## Crystals of space group Pma2 and their calculated density, band gap, formation energy and volume per atom

Collected here are the density, band gap, formation energy and volume per atom of 9 crystals of space group Pma2. None of the values is taken from experiment, since each was obtained in a PBEsol calculation with VASP 6.6.1.

```
crystal        density (g/cm³)  band gap (eV)  formation energy (eV/atom)  volume per atom (Å³)
HfZnCd                    11.0          0.000                      -0.044                17.998
Fe2CoPdB2                  8.8          0.000                      -0.208                 9.398
Fe2CoNiB2                  8.1          0.000                      -0.318                 8.531
Sc2TaNbFe2Ru2              9.4          0.000                      -0.377                14.931
YNiIr                     11.7          0.000                      -0.654                16.144
CuBiO2                     7.8          0.937                      -0.752                16.290
KAgH2O2                    4.2          1.186                      -0.928                11.912
LiAgH2O2                   4.5          1.629                      -1.028                 9.215
SrPbO2                     7.8          1.143                      -1.975                17.379
```

The formation energy spans a range from -1.975 eV/atom for SrPbO2 up to -0.044 eV/atom for HfZnCd. Crystals with a higher formation energy tend to have a smaller band gap, although the trend is not strict.

Not all crystals follow the trend, as KAgH2O2 and SrPbO2 show. The formation energy is higher for KAgH2O2 (-0.928 eV/atom versus -1.975 eV/atom), but the band gap of KAgH2O2, 1.186 eV, is larger than that of SrPbO2, 1.143 eV. The mean formation energy amounts to -1.171 eV/atom among the 4 crystals that contain oxygen and to -0.320 eV/atom among the remaining ones.